Calculated band gap and formation energy are given for 11 crystals of space group P-3c1. The calculations were done with PBE in VASP. The mean atomic mass is fixed by the formula. It is not obtained from the calculations.

```
crystal,band gap (eV),formation energy (eV/atom),mean atomic mass (u)
CaGa2Si2O8,3.8,-2.5348,28
MgSc2Si2O8,4.9,-2.9978,23
Mg4V2O9,2.0,-2.5625,23
BaSc2Si2O8,4.5,-3.1328,32
Mg4Sb2O9,2.7,-2.1778,32
Mg4Ta2O9,4.2,-2.8522,40
Mg4Bi2O9,1.1,-1.8673,44
CaIn2Si2O8,2.7,-2.3559,35
CaSc2Si2O8,4.8,-3.1193,24
Sc2CdSi2O8,3.7,-2.7556,30
CaAl2Si2O8,4.7,-3.0085,21
```

A tendency is seen between band gap and formation energy. Where the band gap is larger, the formation energy is mostly lower. One exception is MgSc2Si2O8 compared with BaSc2Si2O8: MgSc2Si2O8 has the larger band gap of the two (4.9 eV against 4.5 eV), yet its formation energy is higher (−2.9978 eV/atom against −3.1328 eV/atom). Down one group, with all else kept, the band gap falls step by step: CaAl2Si2O8 4.7 eV, CaGa2Si2O8 3.8 eV, CaIn2Si2O8 2.7 eV. The band gaps obtained with PBE are usually smaller than measured band gaps. These results do not establish that all of the crystals can be made. Some exist only on paper.